Crystals that contain silicon, with calculated maximum zone-centre phonon frequency without LO shift, mean nearest-neighbour distance, minimum optical phonon frequency and band gap

The table listed the maximum zone-centre phonon frequency without LO shift, mean nearest-neighbour distance, minimum optical phonon frequency and band gap of 6 crystals that contain silicon, calculated with r2SCAN in VASP.

\begin{tabular}{lrrrr}
\hline
crystal & max. phonon at Γ, no LO shift (cm⁻¹) & mean nearest-neighbour distance (Å) & min. optical phonon at Γ (cm⁻¹) & band gap (eV) \\
\hline
SrMgSi (P4/nmm) & 306.2 & 2.974 & 99.62 & 0.0 \\
Th3Si2 (P4/mbm) & 324.4 & 2.875 & 66.44 & 0.0 \\
HfSi (Cmcm) & 417.6 & 2.555 & 117.76 & 0.0 \\
Si5Ge (P-3m1) & 512.7 & 2.365 & 62.61 & 0.5 \\
HfSiO4 (Cmmm) & 878.0 & 1.842 & 152.95 & 2.5 \\
SiC2 (P3m1) & 1130.9 & 1.720 & 238.70 & 1.7 \\
\hline
\end{tabular}

Crystals with a larger band gap tended to have a smaller mean nearest-neighbour distance. An exception was HfSiO4: its band gap of 2.5 eV was larger than the 1.7 eV of SiC2, yet its mean nearest-neighbour distance, 1.842 Å, was larger than that of SiC2, 1.720 Å.